Table of calculated minimum direct gaps for crystals of two elements

We calculated the minimum direct gaps of 8 crystals of two elements using PBE as implemented in GPAW 26.7.0, and the results are collected in the following table. The geometries were taken from earlier relaxations performed with r2SCAN. The mean atomic mass given in the table follows from the composition alone and does not depend on the calculations.

| crystal | mean atomic mass (u) | minimum direct gap (eV) |
|---|---|---|
| GeO2 (rutile) | 34.9 | 1.55 |
| TiO2 (I4_1/amd) | 26.6 | 2.46 |
| Ru2Ge3 (P-4c2) | 84.0 | 0.33 |
| PtS (P4_2/mmc) | 113.6 | 0.38 |
| TiO2 (Pbcn) | 26.6 | 2.56 |
| In2Se3 (Pnma) | 93.3 | 0.91 |
| LaCl3 (P6_3/m) | 61.3 | 3.92 |
| Os2Ge3 (P-4c2) | 119.7 | 0.84 |

The minimum direct gap is largest for LaCl3 (3.92 eV) and smallest for Ru2Ge3 (0.33 eV). In general, a higher mean atomic mass goes along with a smaller minimum direct gap in this set. This trend does not hold for every pair, however. Of LaCl3 and TiO2 (I4_1/amd), LaCl3 has the higher mean atomic mass (61.3 u against 26.6 u), yet its minimum direct gap (3.92 eV) is larger than that of TiO2 (I4_1/amd) (2.46 eV). The 3 crystals that contain germanium have a mean minimum direct gap of 0.91 eV, while the remaining ones average 2.05 eV.